# Maximum atomic spin moment and gap between filled and empty levels of point defects in crystals that contain sulfur

Below are the maximum atomic spin moment and gap between filled and empty levels of 8 point defects in crystals that contain sulfur. The values come from HSE06 calculations done in VASP, not from measurement. The geometries used here come from an earlier relaxation with r2SCAN.

| crystal | crystal structure | defect | max. spin moment of an atom (μB) | gap between filled and empty levels (eV) |
|---|---|---|---|---|
| Zn5Te4S | R3m | Sb-doped, cell of 40 atoms | 0.3 | 0.89 |
| Mg2Cd3Se4S | Imm2 | As-doped, cell of 30 atoms | 0.3 | 1.01 |
| MgS | rock salt | 12.5% As | 0.3 | 0.00 |
| NaHS | P2_1/m | H vacancy, cell of 35 atoms | 0.5 | 1.46 |
| VSO5 | P4/n | O vacancy (1-fold site), cell of 27 atoms | 2.1 | 2.12 |
| SnS2 | Fd-3m | 25% Fe | 2.5 | 0.70 |
| ZnS | P6_3mc | V-doped, cell of 48 atoms | 2.5 | 1.51 |
| Cu2ZnSnS4 | I-42m | Mn-doped, cell of 32 atoms | 4.1 | 0.00 |

Sorting by the gap between filled and empty levels does not put the maximum atomic spin moment in any recognisable order here.